Change in volume per atom, distance to the site's neighbours and density of states near the Fermi level across a set of point defects in crystals that contain indium

Below, 11 point defects in crystals that contain indium are compared by their change in volume per atom, distance to the site's neighbours and density of states near the Fermi level, each calculated with PBEsol as implemented in Quantum ESPRESSO 7.5.

```
crystal,crystal structure,defect,change in volume (%),mean distance to neighbours (Å),DOS within 0.4 eV of the Fermi level (states/eV per atom)
In3AsPN,P3m1,25% O,3.0,2.5257,0.1
Na3In2Ag,Fd-3m,"Au-doped, cell of 24 atoms",-0.7,2.9005,0.3
TiInNi2,Heusler,25% Hf,2.1,2.6842,0.7
In2AsN,P-4m2,"Ge-doped, cell of 32 atoms",0.1,2.5936,0.2
In5Ni6Cu,Pmm2,20% Pb,1.4,2.5855,0.5
InN,rock salt,"Pb-doped, cell of 32 atoms",1.8,2.3994,0.1
RbIn6Au4,P-6m2,25% Cu,-2.9,2.8253,0.3
In2Ag9Au,P4/mmm,11.1% Pt,-1.4,2.8822,0.3
In2Au,antifluorite,25% Ag,0.6,2.8289,0.3
Ti2InN,P6_3/mmc,25% Zn,-2.3,2.9116,0.5
Ga4In2Au3,P-3m1,25% Zn,-1.8,2.8645,0.3
```

The distance to the site's neighbours and the change in volume per atom tend to run counter to each other, with a larger distance to the site's neighbours generally accompanied by a smaller change in volume per atom. Not every crystal follows this pattern. Compare Au-doped Na3In2Ag and RbIn6Au4 with 25% Cu, whose distance to the site's neighbours values are 2.9005 Å and 2.8253 Å, respectively. Although the distance to the site's neighbours of Au-doped Na3In2Ag is larger, its change in volume per atom (-0.7 %) is larger than that of RbIn6Au4 with 25% Cu (-2.9 %). The largest distance to the site's neighbours in the table belongs to Ti2InN with 25% Zn (2.9116 Å), and the smallest to Pb-doped InN (2.3994 Å).